Crystals of two elements compared by bulk modulus, density, mean nearest-neighbour distance and Debye temperature

This entry collects the bulk modulus, density, mean nearest-neighbour distance and Debye temperature of 10 crystals of two elements. All values come from PET-OMat-S calculations run in UPET.

| crystal | structure | bulk modulus (GPa) | density (g/cm³) | mean nearest-neighbour distance (Å) | elastic Debye temperature (K) |
|---|---|---|---|---|---|
| HfFe2 | cubic Laves | 114 | 11.504 | 2.60 | 329.31 |
| CoAg | P4/nmm | 115 | 9.598 | 2.57 | 276.49 |
| Fe2Ni | Cmcm | 155 | 8.239 | 2.48 | 373.73 |
| NiPd | WC type | 179 | 10.301 | 2.63 | 326.95 |
| Pd3Ru | Cu3Au type | 179 | 11.733 | 2.76 | 344.48 |
| LuRu | CsCl type | 123 | 12.421 | 2.88 | 239.08 |
| YGa3 | Cu3Au type | 60 | 6.257 | 3.04 | 277.98 |
| Si5Pb3 | Pmm2 | 49 | 5.746 | 2.50 | 153.41 |
| Na9Ga4 | Cmcm | 15 | 2.311 | 2.97 | 179.02 |
| MnCo3 | Pmmm | 103 | 8.928 | 2.47 | 534.04 |

There is a broad tendency for the bulk modulus to follow the density, so that a higher density mostly comes with a higher bulk modulus. Not every pair follows it, however. For HfFe2 the density is 11.504 g/cm³ and for Fe2Ni it is 8.239 g/cm³, so HfFe2 has the higher density, but its bulk modulus of 114 GPa is lower than the 155 GPa found for Fe2Ni.